The following table covers 16 crystals of space group P2. The mean nearest-neighbour distance, minimum optical phonon frequency and maximum zone-centre phonon frequency without LO shift given there were calculated in MACE 0.3.16 with MACE-MPA-0.

```
crystal,mean nearest-neighbour distance (Å),min. optical phonon at Γ (cm⁻¹),"max. phonon at Γ, no LO shift (cm⁻¹)"
GeSnBi2Sb2Se8,2.7378,-110.62,178.62
TiVWGe6,2.6282,102.29,292.40
Ti2Al5Ni,2.6890,-46.18,306.32
Zr2TiMoSi8,2.5589,118.69,351.45
ZrTiMoSi6,2.5564,148.08,380.17
HfTaVSi6,2.5414,114.40,384.87
K6BiSbO8,2.2863,-29.87,567.28
ZrHf2NbO8,2.0701,79.54,637.43
HfTiV2O8,1.9163,-224.18,749.96
Lu2TaNbO8,1.9800,84.80,777.45
GaCuW2O8,1.9246,90.95,782.97
LuScTa2O8,1.9738,94.53,795.59
CaHfTa2O8,1.9804,88.77,813.38
HfTa2NiO8,1.9686,86.93,816.60
NbSiO4,1.7056,-48.57,1013.11
AlSiGeO6,1.6722,-35.80,1028.18
```

The largest mean nearest-neighbour distance belongs to GeSnBi2Sb2Se8 (2.7378 Å), and the smallest mean nearest-neighbour distance to AlSiGeO6 (1.6722 Å). There is a general tendency for the mean nearest-neighbour distance to be smaller where the maximum zone-centre phonon frequency without LO shift is higher. An exception can be seen in CaHfTa2O8, whose maximum zone-centre phonon frequency without LO shift (813.38 cm⁻¹) is higher than that of HfTiV2O8 (749.96 cm⁻¹), while its mean nearest-neighbour distance (1.9804 Å) is larger than that of HfTiV2O8 (1.9163 Å).

I should point out that a negative phonon frequency in the table stands for an imaginary one, and that its presence shows the structure is not stable in the form considered.